This page gathers band gap and mean nearest-neighbour distance for 13 crystals of space group Cmc2_1 that contain silicon. None of these numbers are measured. They come from PBE calculations run in VASP 6.6.1.

```
crystal   band gap (eV)  mean nearest-neighbour distance (Å)
LiSi2N3             5.1                                1.780
Si2N2O              4.9                                1.677
NaSi2N3             4.2                                1.839
Na2SiO3             3.9                                1.863
SiSb2O5             2.6                                1.838
Si2P2O              1.5                                1.896
Si2As2O             1.2                                1.955
Si5Ge               0.4                                2.368
Si5Sn               0.3                                2.398
Ni3PtSi4            0.0                                2.323
Si5C                0.0                                2.086
Si3GeC2             0.0                                1.997
NbSi2C3             0.0                                1.916
```

Crystals with a larger band gap tend to have a smaller mean nearest-neighbour distance, though not in every case. An example that breaks the pattern: Si5Ge (band gap 0.4 eV, mean nearest-neighbour distance 2.368 Å) and NbSi2C3 (band gap 0.0 eV, mean nearest-neighbour distance 1.916 Å). Although the band gap of Si5Ge is larger, its mean nearest-neighbour distance is larger. The mean band gap is 4.7 eV for the 3 crystals that contain nitrogen and 1.0 eV for all others. Here is a clean group trend in band gap, decreasing at every step: Si2N2O 4.9 eV, Si2P2O 1.5 eV, Si2As2O 1.2 eV.